**Crystals of two elements: volume per atom and density**

With PET-OMAD-S in UPET, we calculate the volume per atom and density of 14 crystals of two elements and list them below. The mean atomic mass does not come from the calculations. It follows from the formula.

| crystal | structure | volume per atom (Å³) | mean atomic mass (u) | density (g/cm³) |
|---|---|---|---|---|
| PdPt | P4/nmm | 14.754 | 150.75 | 16.967 |
| Al5W | R-3c | 15.165 | 53.12 | 5.817 |
| GeSn | Iba2 | 25.894 | 95.67 | 6.135 |
| InN | NiAs type | 12.973 | 64.41 | 8.245 |
| NbH2 | fluorite | 7.682 | 31.64 | 6.840 |
| AuCl | I4_1/amd | 24.692 | 116.21 | 7.815 |
| YSe | rock salt | 23.022 | 83.94 | 6.054 |
| LiIn2 | CdI2 type | 22.090 | 78.86 | 5.928 |
| Li5Y | P6/mmm | 21.970 | 20.60 | 1.557 |
| AuF | I4_1/amd | 18.439 | 107.98 | 9.724 |
| Ta6Mo | C2/m | 17.295 | 168.81 | 16.208 |
| BaPb3 | Cu3Au type | 31.986 | 189.73 | 9.850 |
| Li2Ag | R3m | 16.794 | 40.58 | 4.013 |
| Hg2Pd | P4/mmm | 21.568 | 169.20 | 13.027 |

The density is highest for PdPt and lowest for Li5Y: 16.967 g/cm³ against 1.557 g/cm³. The density and the mean atomic mass mostly go up together in this table. PdPt and BaPb3 break the tendency. The density is higher for PdPt (16.967 g/cm³, against 9.850 g/cm³), while the mean atomic mass is lower for PdPt (150.75 u, against 189.73 u). Density divides the mean atomic mass by the volume per atom. For BaPb3 the volume is 31.986 Å³, for PdPt it is 14.754 Å³. This larger volume is why BaPb3 is the less dense of the two, even with its heavier atoms.